Below you will find 14 crystals that contain silver. Their mean nearest-neighbour distance and formation energy were calculated with MACE-MPA-0, and MACE was the program used. Unlike the other columns, the mean atomic mass comes from the formula alone, not from the calculations.

```
crystal	structure	mean atomic mass (u)	mean nearest-neighbour distance (Å)	formation energy (eV/atom)
Ti3Ag2P6TeO24	R3	29.35	1.6478	-2.35
InAg7O4	C2/m	77.83	2.1061	-0.23
AlCuAg	I4mm	66.13	2.6141	-0.10
Al2AgAu	Pm	89.70	2.6421	-0.22
LiAlAg2	P4/mmm	62.42	2.7488	-0.19
AlAg	P3m1	67.43	2.7511	-0.04
KAg3Se2	C2/m	86.77	2.7722	-0.43
Ag2Au3Pt4Sn3	P-3m1	161.92	2.7923	-0.17
AgInTe2	R3m	119.47	2.7994	-0.27
AgMo	CsCl type	101.91	2.8109	0.96
ScAlAg2	Heusler	71.92	2.8623	-0.33
InCuAg2	Pmm2	98.53	2.8697	0.07
CoAg2Bi	Heusler	120.91	2.9364	0.50
AgBi2	Cmcm	175.28	3.0859	0.07
```

Among these crystals, AgBi2 has the largest mean nearest-neighbour distance (3.0859 Å). The smallest value, 1.6478 Å, is found for Ti3Ag2P6TeO24. As a general pattern, the mean nearest-neighbour distance tends to be larger where the mean atomic mass is higher. Some crystals may not follow it. Looking closely, Ag2Au3Pt4Sn3 and InCuAg2 do not fit the pattern. The mean atomic mass is 161.92 u for Ag2Au3Pt4Sn3 and 98.53 u for InCuAg2, while the mean nearest-neighbour distance is 2.7923 Å for Ag2Au3Pt4Sn3 and 2.8697 Å for InCuAg2, so the mean nearest-neighbour distance of Ag2Au3Pt4Sn3 is smaller. Likewise, comparing InAg7O4 and LiAlAg2 shows that the tendency does not always hold. The mean atomic mass is higher for InAg7O4 (77.83 u) than for LiAlAg2 (62.42 u), but the mean nearest-neighbour distance is smaller for InAg7O4 (2.1061 Å) than for LiAlAg2 (2.7488 Å).